Using VASP 6.6.1 at the PBEsol level, we calculated the minimum optical phonon frequency and volume per atom of 10 crystals of space group P-43m. The values are listed below.

| crystal | min. optical phonon at Γ (cm⁻¹) | volume per atom (Å³) |
|---|---|---|
| NbCu3O4 | -71 | 16.598 |
| Sr4GeBr4 | 39 | 39.724 |
| BaLi3GaTe4 | 42 | 32.584 |
| Cd4TeS3 | 46 | 26.968 |
| Sn5C3 | 69 | 20.036 |
| ZrSn3C4 | 125 | 16.067 |
| Zr3SiO8 | 130 | 10.487 |
| Ge5C3 | 138 | 14.298 |
| SiSn3C4 | 138 | 14.329 |
| Si5C3 | 240 | 12.481 |

There is a general tendency for the volume per atom to fall as the minimum optical phonon frequency rises: a higher minimum optical phonon frequency mostly goes with a smaller volume per atom. The trend does not hold everywhere. Compare BaLi3GaTe4 and NbCu3O4, with a minimum optical phonon frequency of 42 cm⁻¹ and -71 cm⁻¹ respectively. Although BaLi3GaTe4 has the higher minimum optical phonon frequency, its volume per atom of 32.584 Å³ is larger than the 16.598 Å³ found for NbCu3O4.

When reading the phonon frequencies, treat any negative value as an imaginary frequency. Such a frequency indicates that this form of the structure is not stable.